**Calculated volume per atom and density of crystals of space group P3m1**

Here we collect the volume per atom and density of 8 crystals of space group P3m1. The values come from calculations with PBE, run in GPAW. The formula alone gives the mean atomic mass. No calculation is needed for it. Volumes from PBE are usually slightly larger than measured ones, so densities are slightly too low.

```
crystal	volume per atom (Å³)	mean atomic mass (u)	density (g/cm³)
MgZn2Cd3O6	14.47	49.02	5.63
Ge4Sn3C	24.84	82.33	5.50
GeSn2Pb	34.60	129.31	6.21
LaAlO3	13.86	42.78	5.12
CdHg2Se3	30.40	125.08	6.83
ZnCdO2	14.48	52.45	6.02
Al3Sb2P	26.80	59.24	3.67
CuAg2Br2Cl	22.21	79.09	5.91
```

The volume per atom and the mean atomic mass tend to rise together. A larger volume per atom usually goes with a higher mean atomic mass. Al3Sb2P and Ge4Sn3C break the pattern. The volume per atom is 26.80 Å³ for Al3Sb2P and 24.84 Å³ for Ge4Sn3C. The mean atomic mass is 59.24 u for Al3Sb2P and 82.33 u for Ge4Sn3C, so that of Al3Sb2P is lower.